We calculated the maximum atomic spin moment and density of states near the Fermi level of 10 films with (10-10) faces with PBE, using VASP, and list them in the following table.

| crystal | crystal structure | film | max. spin moment of an atom (μB) | DOS within 0.2 eV of the Fermi level (states/eV per atom) |
|---|---|---|---|---|
| NiPd5(10-10) | P-3m1 | 9.6 Å | 0.924 | 1.781 |
| CoRh(10-10) | NiAs type | 4.6 Å | 1.927 | 1.363 |
| Co2Rh(10-10) | CdI2 type | 11.3 Å | 1.932 | 1.299 |
| FePt(10-10) | R-3m | 4.7 Å | 3.041 | 0.958 |
| Fe2Ni(10-10) | P-3m1 | 7.0 Å | 2.805 | 0.925 |
| FeGe(10-10) | P6/mmm | 14.3 Å | 2.135 | 0.692 |
| MnCrSe2(10-10) | P-3m1 | 9.9 Å | 3.996 | 0.567 |
| Nb2MoN3(10-10) | – | 8 Å, Mo at the surface | 0.852 | 0.512 |
| Lu2Sc4V3N9(10-10) | – | 8 Å, Lu at the surface | 0.477 | 0.362 |
| Sc4V3In2N9(10-10) | – | 8 Å, In at the surface | 1.041 | 0.320 |

Sc4V3In2N9(10-10) sits at the bottom of the density of states near the Fermi level range with 0.320 states/eV per atom, and NiPd5(10-10) at the top with 1.781 states/eV per atom. The table shows no clear relation between density of states near the Fermi level and maximum atomic spin moment. The 3 crystals that contain nitrogen have a mean density of states near the Fermi level of 0.398 states/eV per atom, the others one of 1.084 states/eV per atom.